# How crystals that contain indium compare in volume per atom and lattice thermal conductivity at 300 K

Here are 7 crystals that contain indium, each with its volume per atom and lattice thermal conductivity at 300 K. The numbers come from calculations with PET-OMAD-S, run in UPET 0.3.1.

```
crystal,volume per atom (Å³),lattice thermal conductivity at 300 K (W/(m K))
InCd2AgSe4 (I-42m),27.7,3.1
Al2InAs3 (Imm2),24.5,17.8
AlIn3P4 (P3m1),24.1,29.7
AlGa2InAs4 (P-4m2),24.1,14.2
AlIn4N5 (R3m),14.5,47.8
ScInN2 (R-3m),11.8,10.9
ScAlIn2N4 (P2/m),11.2,4.9
```

There is no clear link between the volume per atom and the lattice thermal conductivity at 300 K in these crystals. The volume per atom spans a range from 11.2 Å³ for ScAlIn2N4 to 27.7 Å³ for InCd2AgSe4. The mean volume per atom comes to 12.5 Å³ for the 3 crystals that contain nitrogen. It comes to 25.1 Å³ for all the others.